The following data cover 11 crystals that contain platinum. Their density of states near the Fermi level and mean nearest-neighbour distance were calculated with WC, using Quantum ESPRESSO 7.5. The mean atomic mass requires no calculation, being determined by the formula.

<table>
<tr><th>crystal</th><th>structure</th><th>mean atomic mass (u)</th><th>DOS within 0.2 eV of the Fermi level (states/eV per atom)</th><th>mean nearest-neighbour distance (Å)</th></tr>
<tr><td>FePt3</td><td>Cu3Au type</td><td>160.3</td><td>1.084</td><td>2.7350</td></tr>
<tr><td>CoPt</td><td>R-3m</td><td>127.0</td><td>1.014</td><td>2.6269</td></tr>
<tr><td>AlInPt6</td><td>P4/mmm</td><td>164.0</td><td>0.721</td><td>2.7410</td></tr>
<tr><td>CaPt2</td><td>cubic Laves</td><td>143.4</td><td>0.716</td><td>2.8483</td></tr>
<tr><td>PtPb</td><td>NiAs type</td><td>201.1</td><td>0.491</td><td>2.7911</td></tr>
<tr><td>PtB</td><td>NiAs type</td><td>102.9</td><td>0.471</td><td>2.0786</td></tr>
<tr><td>PtTe2</td><td>CdI2 type</td><td>150.1</td><td>0.419</td><td>2.7134</td></tr>
<tr><td>Al2Pt</td><td>antifluorite</td><td>83.0</td><td>0.390</td><td>2.5556</td></tr>
<tr><td>PtSn</td><td>NiAs type</td><td>156.9</td><td>0.373</td><td>2.7398</td></tr>
<tr><td>Li2InPt</td><td>F-43m</td><td>80.9</td><td>0.353</td><td>2.7289</td></tr>
<tr><td>BaPtSi3</td><td>I4mm</td><td>83.3</td><td>0.334</td><td>2.6359</td></tr>
</table>

Where the mean atomic mass is higher, the mean nearest-neighbour distance is generally larger too. One departure from the tendency involves FePt3 and CaPt2. Although FePt3 has the higher mean atomic mass of the two, at 160.3 u against 143.4 u, its mean nearest-neighbour distance of 2.7350 Å is smaller than the 2.8483 Å of CaPt2. CoPt and Li2InPt likewise break the trend. The mean atomic mass of CoPt is higher, at 127.0 u compared with 80.9 u, whereas its mean nearest-neighbour distance is smaller: 2.6269 Å against 2.7289 Å for Li2InPt. The values of mean nearest-neighbour distance span the interval between PtB, with 2.0786 Å, and CaPt2, with 2.8483 Å.